Each of the 8 crystals of space group P3m1 that contain nitrogen in the table was calculated with vdW-DF-cx using SIESTA, and the columns give their minimum direct gap, lattice parameter a and density.

\begin{tabular}{lrrr}
\hline
crystal & minimum direct gap (eV) & a (Å) & density (g/cm³) \\
\hline
Zn2IN & 0.266 & 3.6287 & 5.71 \\
Zn2BrN & 0.211 & 3.5021 & 5.27 \\
GaInN2 & 0.149 & 3.3859 & 6.40 \\
Ga2InN3 & 0.399 & 3.3246 & 6.26 \\
ScGa2N3 & 2.055 & 3.2853 & 4.98 \\
AlGa2N3 & 2.300 & 3.1740 & 5.10 \\
GaAl3N4 & 3.293 & 3.1460 & 3.94 \\
ZnSiN2 & 0.736 & 3.0580 & 4.76 \\
\hline
\end{tabular}

Crystals with a larger lattice parameter a tend to have a smaller minimum direct gap, although the trend is not without exceptions. Zn2IN and GaInN2 show that the rule can fail. The lattice parameter a is larger for Zn2IN (3.6287 Å) than for GaInN2 (3.3859 Å), whereas the minimum direct gap is larger for Zn2IN (0.266 eV) than for GaInN2 (0.149 eV). The lattice parameter a ranges from 3.0580 Å for ZnSiN2 to 3.6287 Å for Zn2IN.